# Crystals that contain sodium compared by elastic constant C11, mean nearest-neighbour distance and elastic constant C44

Using VASP with PBEsol, we computed the elastic constant C11, mean nearest-neighbour distance and elastic constant C44 of 8 crystals that contain sodium. The table summarizes the results.

| crystal | structure | C11 (GPa) | mean nearest-neighbour distance (Å) | C44 (GPa) |
|---|---|---|---|---|
| NaSbTe2 | R-3m | 63.2 | 3.1000 | 18.42 |
| NaSbSe2 | R-3m | 81.8 | 2.9042 | 23.42 |
| NaSbS2 | R-3m | 97.5 | 2.7856 | 26.94 |
| Na3BiSe4 | I-43m | 32.0 | 2.7805 | 2.15 |
| BaNa2IN | P4/mmm | 53.8 | 2.7131 | 18.77 |
| NaGe2 | CdI2 type | 95.6 | 2.6825 | 9.69 |
| Na3TaS4 | P-43m | 22.3 | 2.4817 | 1.90 |
| NaP3 | R-3m | 16.3 | 2.2346 | 1.05 |

Of all entries, NaSbS2 has the highest elastic constant C44, at 26.94 GPa, and NaP3 the lowest, at 1.05 GPa. Looking across the table, elastic constant C44 and elastic constant C11 mostly move together, a higher elastic constant C44 usually meaning a higher elastic constant C11. BaNa2IN runs against this trend: its elastic constant C44 is higher than that of NaGe2 (18.77 GPa against 9.69 GPa), yet its elastic constant C11, at 53.8 GPa, is lower than the 95.6 GPa of NaGe2. In the series NaSbS2 26.94 GPa, NaSbSe2 23.42 GPa, NaSbTe2 18.42 GPa, each step down the group brings a drop in elastic constant C44. Averaged over the 3 entries that contain antimony, the elastic constant C44 is 22.93 GPa. For the rest it is 6.71 GPa.